**Computed density and volume per atom for crystals of space group R-3m**

Calculated with PBE in SIESTA, the density and volume per atom of 11 crystals of space group R-3m are summarized in the following table. Unlike the other columns, the mean atomic mass is obtained from the formula rather than from the calculations.

| crystal | mean atomic mass (u) | density (g/cm³) | volume per atom (Å³) |
|---|---|---|---|
| CaHgI2F2 | 88.7 | 4.162 | 35.41 |
| CaCdI2F2 | 74.0 | 3.584 | 34.31 |
| CaZnI2F2 | 66.2 | 3.270 | 33.63 |
| Pb4Se3S | 137.2 | 7.639 | 29.83 |
| Ba3Nb2O8 | 55.8 | 5.158 | 17.97 |
| NiRuSi4 | 45.4 | 5.199 | 14.49 |
| IrRu | 146.6 | 17.220 | 14.14 |
| CoRuSi4 | 45.4 | 5.333 | 14.13 |
| RhRu | 102.0 | 12.144 | 13.95 |
| MgCdO2 | 42.2 | 5.968 | 11.74 |
| TiTaC2 | 63.2 | 9.744 | 10.77 |

At 35.41 Å³, the volume per atom of CaHgI2F2 is the largest in the table. That of TiTaC2, 10.77 Å³, is the smallest. With few exceptions, the volume per atom is smaller where the density is higher.

Exceptions do occur. IrRu has a higher density than MgCdO2 (17.220 g/cm³ against 5.968 g/cm³), yet its volume per atom is larger (14.14 Å³ against 11.74 Å³). Although IrRu has the larger volume per atom, it is the denser of the two because its atoms are heavier on average (146.6 u against 42.2 u for MgCdO2). Density is the mean atomic mass divided by the volume per atom, so the higher mean mass outweighs the larger volume. A further exception is CaHgI2F2 compared with CaZnI2F2: its density is higher (4.162 g/cm³ against 3.270 g/cm³), yet its volume per atom is larger (35.41 Å³ against 33.63 Å³). In the comparison between CaHgI2F2 and CaZnI2F2, the larger volume per atom of CaHgI2F2 is more than offset by its heavier atoms: 88.7 u on average against 66.2 u. Density being mean atomic mass divided by volume per atom, CaHgI2F2 is the denser crystal. Separating the 3 crystals that contain calcium from the rest gives mean volumes per atom of 34.45 Å³ and 15.88 Å³, respectively.